**Bulk modulus, Young's modulus, Poisson's ratio and lattice parameter a of crystals of the Cu3Au type**

For 13 crystals of the Cu3Au type, the bulk modulus, Young's modulus, Poisson's ratio and lattice parameter a were calculated at the MACE-MPA-0 level in MACE 0.3.16. The results are tabulated below.

| crystal | bulk modulus (GPa) | Young's modulus (GPa) | Poisson's ratio | a (Å) |
|---|---|---|---|---|
| FeNi3 | 212 | 266 | 0.291 | 3.55 |
| FeCu3 | 133 | 131 | 0.336 | 3.66 |
| GaFe3 | 142 | 126 | 0.352 | 3.66 |
| Al3Cu | 91 | 62 | 0.387 | 3.91 |
| NbRu3 | 248 | 260 | 0.325 | 3.92 |
| VPt3 | 256 | 303 | 0.303 | 3.92 |
| Pd3Pt | 175 | 152 | 0.355 | 3.95 |
| InPt3 | 189 | 161 | 0.358 | 4.06 |
| LiGa3 | 42 | 40 | 0.340 | 4.08 |
| AlAg3 | 82 | 70 | 0.358 | 4.10 |
| Li3Cd | 23 | 27 | 0.300 | 4.19 |
| La3Al | 36 | 59 | 0.229 | 4.98 |
| K3Sr | 4 | 5 | 0.313 | 6.49 |

The lattice parameter a was largest for K3Sr (6.49 Å) and smallest for FeNi3 (3.55 Å). In most cases, the crystals with the higher bulk modulus showed the smaller lattice parameter a. The trend did not hold for InPt3 compared with Al3Cu. Although InPt3 had the higher bulk modulus (189 GPa versus 91 GPa), its lattice parameter a (4.06 Å) was larger than that of Al3Cu (3.91 Å). The mean lattice parameter a was 3.62 Å among the 3 crystals that contain iron and 4.36 Å among the rest.